Table of densities of states near the Fermi level for crystals that contain phosphorus

The table below gives calculated densities of states near the Fermi level for 12 crystals that contain phosphorus, obtained with PBE as implemented in Quantum ESPRESSO. The column giving mean atomic mass is obtained from each formula and is not an outcome of the calculations.

| crystal | DOS within 0.2 eV of the Fermi level (states/eV per atom) | mean atomic mass (u) |
|---|---|---|
| TaCrP2 (P3m1) | 0.74 | 73.7 |
| Al3Sb2P (I4/mmm) | 0.46 | 59.2 |
| Be3InBi2P (P-6m2) | 0.36 | 84.4 |
| CuSi2P3 (P3m1) | 0.35 | 35.4 |
| MgGeAsP (R3m) | 0.34 | 50.7 |
| ZnGaHgP2 (P2/m) | 0.34 | 79.5 |
| Sc2PBr2Cl (Pmmm) | 0.34 | 52.7 |
| In3P2N (Immm) | 0.28 | 70.1 |
| Ba3CaP2O (P4/mmm) | 0.22 | 75.7 |
| Ga3Sb2P5 (I-4m2) | 0.17 | 60.8 |
| AlBPN (Pm) | 0.11 | 20.7 |
| Pb2PF (R-3m) | 0.03 | 116.1 |

Across the set, density of states near the Fermi level ranges from 0.03 states/eV per atom for Pb2PF to 0.74 states/eV per atom for TaCrP2. Sorting by density of states near the Fermi level does not bring the values of mean atomic mass into any recognisable order.